### Table of band gap, formation energy and volume per atom for crystals of space group R-3m that contain copper

For 6 crystals of space group R-3m that contain copper, the band gap, formation energy and volume per atom given here come from LDA calculations run in Quantum ESPRESSO. The mean atomic mass needs no calculation of the crystal and is derived from the formula alone. Band gaps calculated with LDA are usually smaller than measured ones. With LDA, calculated volumes tend to be slightly too small. The densities are correspondingly slightly too high.

| crystal | band gap (eV) | formation energy (eV/atom) | volume per atom (Å³) | mean atomic mass (u) |
|---|---|---|---|---|
| NiCu | 0.00 | 0.006 | 10.36 | 61.12 |
| ZnCu3 | 0.00 | -0.030 | 11.34 | 64.00 |
| AlCu | 0.00 | -0.118 | 12.83 | 45.26 |
| Ba2CuBrO2 | 2.21 | -2.283 | 24.62 | 75.02 |
| BaSrCuBrO2 | 2.39 | -2.302 | 22.72 | 66.73 |
| Sr2CuBrO2 | 2.52 | -2.351 | 20.84 | 58.45 |

The volumes per atom span 10.36 Å³ (NiCu) to 24.62 Å³ (Ba2CuBrO2). The formation energy tends to run against the volume per atom: a larger volume per atom usually comes with a lower formation energy. Compare Ba2CuBrO2 with Sr2CuBrO2: the volume per atom is 24.62 Å³ against 20.84 Å³, while the formation energy is -2.283 eV/atom against -2.351 eV/atom, so the formation energy of Ba2CuBrO2 is higher despite its larger volume per atom. Averaged over the 3 crystals that contain bromine, the volume per atom is 22.73 Å³, compared with 11.51 Å³ for the rest.